We consider here 7 crystals of space group P-31m, whose formation energy, density and lattice parameter a were computed with TM in VASP and are listed in the table that follows. The mean atomic mass depends only on the formula and is therefore not a calculated quantity.

```
crystal	formation energy (eV/atom)	density (g/cm³)	a (Å)	mean atomic mass (u)
CaZn5Te6	-0.3457	6.5	7.0608	94.38
CaZnTe2	-0.8004	5.4	7.3895	90.16
SrBi2S6	-0.3933	4.7	6.6392	77.55
SrPt2O6	-1.0637	7.5	5.2644	63.75
SrAs2S6	-0.4197	3.4	6.0554	47.76
SrPd2O6	-0.9010	5.3	5.1669	44.05
SrNi2O6	-1.1058	4.5	4.8076	33.44
```

The lattice parameter a ranges from 4.8076 Å for SrNi2O6 to 7.3895 Å for CaZnTe2. In most cases, the crystal with the larger lattice parameter a of a given pair is also the one with the higher mean atomic mass. Compare CaZnTe2 with CaZn5Te6: the lattice parameter a is larger for CaZnTe2 (7.3895 Å, against 7.0608 Å), whereas the mean atomic mass is lower (90.16 u, against 94.38 u). If one separates the 3 crystals that contain oxygen from the others, the mean lattice parameter a is 5.0796 Å in the first group and 6.7862 Å in the second. In the series SrNi2O6 4.8076 Å, SrPd2O6 5.1669 Å, SrPt2O6 5.2644 Å, only one element changes, moving down a group of the periodic table, and the lattice parameter a rises at each step.